Calculated surface energy and mean nearest-neighbour distance for films that contain sulfur

Using VASP with PBE, I calculated the surface energy and mean nearest-neighbour distance of 11 films that contain sulfur, as listed below.

| crystal | crystal structure | film | surface energy (J/m²) | mean nearest-neighbour distance (Å) |
|---|---|---|---|---|
| MgZnSeS(11-20) | P3m1 | 10.1 Å | 0.30 | 2.40 |
| Mg2SeS(11-20) | P3m1 | 4.1 Å | 0.40 | 2.41 |
| AlInS3(10-10) | R-3 | 7.3 Å | 0.17 | 2.32 |
| TiS(11-20) | WC type | 6.5 Å | 1.59 | 2.41 |
| CdSO4(100) | Pmn2_1 | 6.6 Å | 0.31 | 1.62 |
| PtTeS(11-20) | P3m1 | 3.8 Å | 0.36 | 2.33 |
| La2SO6(001) | C2/c | 4.0 Å | 0.64 | 1.81 |
| ZnAlInS4(11-20) | R3m | 5.9 Å | 0.35 | 2.33 |
| Zn2SeS(10-10) | P6_3mc | 3.4 Å | 0.24 | 2.30 |
| AgGaS2(110) | I-42d | 8.2 Å | 0.33 | 2.32 |
| Cu3AuSO(11-20) | R3m | 6.6 Å | 0.40 | 2.01 |

In this table the surface energy and the mean nearest-neighbour distance showed no clear relation.